Calculated band gap, mean nearest-neighbour distance and density of crystals of space group Pm that contain antimony

For 10 crystals of space group Pm that contain antimony we ran r2SCAN calculations in VASP. The table shows the resulting band gap, mean nearest-neighbour distance and density. The mean atomic mass does not come out of the calculations but follows from the chemical formula.

| crystal | band gap (eV) | mean nearest-neighbour distance (Å) | density (g/cm³) | mean atomic mass (u) |
|---|---|---|---|---|
| Al2Ga2SbN3 | 0.00 | 2.002 | 4.990 | 44.6 |
| Al2Ga2SbP3 | 0.83 | 2.401 | 3.799 | 51.0 |
| AlGaSbP | 0.67 | 2.443 | 4.212 | 62.4 |
| Al2Ga2SbAs3 | 0.99 | 2.481 | 4.614 | 67.5 |
| Al2In2SbAs2P | 0.59 | 2.492 | 4.632 | 73.3 |
| AlGa7Sb4As4 | 0.00 | 2.520 | 5.236 | 81.4 |
| AlGa2Sb3 | 0.69 | 2.660 | 5.059 | 88.6 |
| Al2In2Sb3As | 0.24 | 2.644 | 4.936 | 90.5 |
| Sb2As2Te3Se3 | 0.00 | 2.678 | 6.013 | 101.3 |
| In4Au4Sn3Sb | 0.00 | 2.848 | 9.678 | 143.8 |

In the series Al2Ga2SbN3 0.00 eV, Al2Ga2SbP3 0.83 eV, Al2Ga2SbAs3 0.99 eV, only one element changes, moving down a group, and the band gap increases every time. On the whole, a larger band gap goes with a lower density in this table. Expect some exceptions.

The tendency does not hold for AlGa2Sb3 and Al2In2SbAs2P. The band gap of AlGa2Sb3 is 0.69 eV and that of Al2In2SbAs2P is 0.59 eV, but the density of AlGa2Sb3 (5.059 g/cm³) is higher than that of Al2In2SbAs2P (4.632 g/cm³). Averaged over the 3 crystals that contain phosphorus, the band gap is 0.70 eV, compared with 0.27 eV for the rest.